The following table gives calculated values for 13 crystals that contain osmium. The volume per atom and Debye temperature were computed with r2SCAN, and all runs were performed with VASP.

| crystal | structure | volume per atom (Å³) | elastic Debye temperature (K) |
|---|---|---|---|
| Ba2AlOsSe6 | Fm-3m | 25.194 | 220.38 |
| ThOs2Ge2 | I4/mmm | 18.407 | 311.62 |
| Ba2AlOsS6 | Fm-3m | 21.553 | 312.29 |
| OsSe2 | Pnnm | 18.589 | 390.46 |
| OsRe7 | P-6m2 | 14.609 | 413.22 |
| TiOs | CsCl type | 14.655 | 444.99 |
| Ba2InOsO6 | Fm-3m | 14.050 | 449.97 |
| OsRe | Pmma | 14.339 | 458.86 |
| Al3GaOs2 | C2 | 13.866 | 470.41 |
| Ba2GaOsO6 | Fm-3m | 12.877 | 474.21 |
| Os7Re | P-6m2 | 14.114 | 480.82 |
| Ba2AlOsO6 | Fm-3m | 12.421 | 515.20 |
| OsP2 | Pnnm | 14.792 | 571.85 |

- Where the Debye temperature is higher, the volume per atom is usually smaller.
- OsP2 and Ba2InOsO6 form an exception: the higher Debye temperature belongs to OsP2 (571.85 K, compared with 449.97 K), whereas its volume per atom (14.792 Å³) is larger than that of Ba2InOsO6 (14.050 Å³).
- Of the crystals in the table, OsP2 has the highest Debye temperature, at 571.85 K, and Ba2AlOsSe6 the lowest, at 220.38 K.